**Computed band gap and electron affinity for a set of single layers**

This table gives band gap and electron affinity for 9 single layers. The values are not measured. They were calculated with HSE06@PBE, using GPAW. All structures had first been relaxed with PBEsol. The properties were then calculated with another method.

```
crystal    band gap (eV)  electron affinity (eV)
HfSn3Se8            0.91                    5.56
Hf2SnS6             2.01                    5.07
BiSb3S6             1.25                    4.90
ZrMo2O8             5.10                    4.89
ZrHf2SeS5           1.80                    4.75
NbAgCl6             3.02                    4.67
PbCl2               3.96                    3.94
WMo3S8              2.31                    3.69
ZnSiCl6             5.36                    3.18
```

The largest band gap in the table belongs to ZnSiCl6 (5.36 eV), and the smallest to HfSn3Se8 (0.91 eV). The table shows a tendency for the electron affinity to decrease as the band gap increases. Some crystals do not fit this tendency. The tendency does not hold for ZrMo2O8 and WMo3S8. For ZrMo2O8, the band gap is 5.10 eV and the electron affinity is 4.89 eV. For WMo3S8, they are 2.31 eV and 3.69 eV. So ZrMo2O8 has the larger band gap but the larger electron affinity.